# Crystals of space group P-3m1: calculated elastic constant C11, longitudinal speed of sound and density

Here you find 7 crystals of space group P-3m1 with their elastic constant C11, longitudinal speed of sound and density, each calculated with PET-OMat-S in UPET 0.3.1.

```
crystal,C11 (GPa),longitudinal speed of sound (km/s),density (g/cm³)
Hf2TiCrN4,384,6.384,9.8
Co3Pd2,292,5.113,10.1
Al6Co3AgPt2,246,4.944,8.6
LiCu4S4,124,4.061,4.5
Mg2SnS3,111,5.703,3.6
NiAgSn2,103,3.620,8.2
Ba2EuSi6,100,4.509,4.6
```

The elastic constant C11 is highest for Hf2TiCrN4, at 384 GPa, and lowest for Ba2EuSi6, at 100 GPa. You can see a tendency for the elastic constant C11 to be higher where the density is higher. NiAgSn2 does not fit this tendency: its density is higher than that of LiCu4S4 (8.2 g/cm³ against 4.5 g/cm³), yet its elastic constant C11 is lower, 103 GPa against 124 GPa. Compare Ba2EuSi6 and Mg2SnS3 as well. Of the two, Ba2EuSi6 shows the higher density, 4.6 g/cm³ against 3.6 g/cm³, and still its elastic constant C11 of 100 GPa is lower than the 111 GPa of Mg2SnS3.